A look at ionisation energy, band gap and electron affinity in single layers that contain sulfur

For 17 single layers that contain sulfur, we calculated the ionisation energy, band gap and electron affinity. The calculations used HSE06@PBE and were carried out in GPAW 26.7.0. The crystal structures were relaxed beforehand with PBEsol.

```
crystal,ionisation energy (eV),band gap (eV),electron affinity (eV)
BiSb3S6,6.2,1.3,4.90
MgAl2S4,6.0,3.2,2.84
Sb2SeS2,5.5,1.4,4.05
Hf3SnS8,7.0,1.0,6.02
GeSnS4,7.0,1.7,5.29
As4SeS5,6.1,2.7,3.43
BeAl2S4,5.8,2.8,2.99
TaNbSe2S2I4,5.4,2.2,3.21
Zr3HfSe6S2,6.1,1.3,4.80
Sn3Se4S2,6.6,1.7,4.96
Zr2Hf2Se5S3,6.1,1.4,4.73
CaAl2S4,6.0,2.9,3.17
Bi4Sb2TeS8,6.1,1.2,4.90
HfSn3Se2S6,6.9,1.4,5.55
Ga4Se3S,6.4,3.0,3.41
HfMoSnS6,5.7,0.5,5.19
HgSbS3,6.8,2.2,4.63
```

The electron affinity and the band gap mostly pull in opposite directions. A larger electron affinity usually comes with a smaller band gap. GeSnS4 and Zr3HfSe6S2 break the pattern. The electron affinity of GeSnS4, 5.29 eV, is larger than the 4.80 eV of Zr3HfSe6S2. Even so, its band gap is larger: 1.7 eV against 1.3 eV. HfSn3Se2S6 and Bi4Sb2TeS8 likewise do not fit. The electron affinity of HfSn3Se2S6 (5.55 eV) is larger than that of Bi4Sb2TeS8 (4.90 eV). The band gap of HfSn3Se2S6 (1.4 eV) is nevertheless larger than that of Bi4Sb2TeS8 (1.2 eV). The electron affinity of GeSnS4 is 5.29 eV, and that of HfMoSnS6 is 5.19 eV. These are nearly the same. The band gap, 1.7 eV against 0.5 eV, is clearly not. Hf3SnS8 has the largest electron affinity in the table. The smallest belongs to MgAl2S4.